Calculated with HSE06@PBE in GPAW 26.7.0: band gaps for 13 crystals of space group P1 that contain oxygen. All structures had been relaxed with r2SCAN before these calculations. The mean atomic mass column comes from the formula, not from the calculations.

\begin{tabular}{lrr}
\hline
crystal & band gap (eV) & mean atomic mass (u) \\
\hline
PbBiSbS3O3 & 1.27 & 75.79 \\
Zn2Ag4Si2S5O3 & 2.00 & 51.67 \\
Ge2SnS4O2 & 2.48 & 47.13 \\
Ge2SnS5O & 2.62 & 48.92 \\
Ge2SnS2O4 & 2.94 & 43.57 \\
CdSiGeSnO7 & 4.14 & 40.35 \\
CaMgGe4O10 & 4.46 & 32.18 \\
Al3InP2O10 & 4.77 & 26.11 \\
SiGe3N4O2 & 4.86 & 33.40 \\
Ta5NbO15 & 4.86 & 58.94 \\
Na4MgZnSi2O8 & 5.38 & 22.86 \\
Li4AlGa3O8 & 5.45 & 24.49 \\
Si3GeN4O2 & 5.88 & 24.49 \\
\hline
\end{tabular}

Mean atomic mass tends to be lower where band gap is larger. Ta5NbO15 and Ge2SnS2O4 go against this: Ta5NbO15 has the larger band gap (4.86 eV against 2.94 eV) but the higher mean atomic mass (58.94 u against 43.57 u). The 5 crystals that contain sulfur have a mean band gap of 2.26 eV, the rest 4.97 eV. With band gap at 4.77 eV for Al3InP2O10 and 4.86 eV for Ta5NbO15, mean atomic mass still separates them: 26.11 u and 58.94 u. Band gap is largest for Si3GeN4O2 (5.88 eV) and smallest for PbBiSbS3O3 (1.27 eV).

These results do not tell whether every crystal here can be made, and some exist only on paper.